Shear modulus and minimum optical phonon frequency for a set of crystals of two elements

We report here the shear modulus and minimum optical phonon frequency of 7 crystals of two elements. Each value comes from a SevenNet-0 calculation run in SevenNet.

| crystal | shear modulus (GPa) | min. optical phonon at Γ (cm⁻¹) |
|---|---|---|
| GeO2 (P4_2/mnm) | 115.2 | 160.0 |
| FeCo4 (I4/mmm) | 85.1 | 107.2 |
| Co3Rh (Cmc2_1) | 57.1 | 102.4 |
| Li5Al4 (P-3m1) | 16.1 | 100.1 |
| CaLi5 (P6/mmm) | 9.4 | 90.2 |
| TiTa7 (P2/m) | 10.1 | 36.6 |
| Zn11Cd (Pmm2) | 5.8 | 23.2 |

When the crystals are compared pairwise, the one with the higher shear modulus mostly has the higher minimum optical phonon frequency too. An exception is found in TiTa7 and CaLi5. The shear modulus is 10.1 GPa for TiTa7 and 9.4 GPa for CaLi5, so TiTa7 has the higher shear modulus, while its minimum optical phonon frequency, 36.6 cm⁻¹, is lower than that of CaLi5, 90.2 cm⁻¹. At the upper end of the minimum optical phonon frequency column stands GeO2 with 160.0 cm⁻¹. At the lower end stands Zn11Cd with 23.2 cm⁻¹.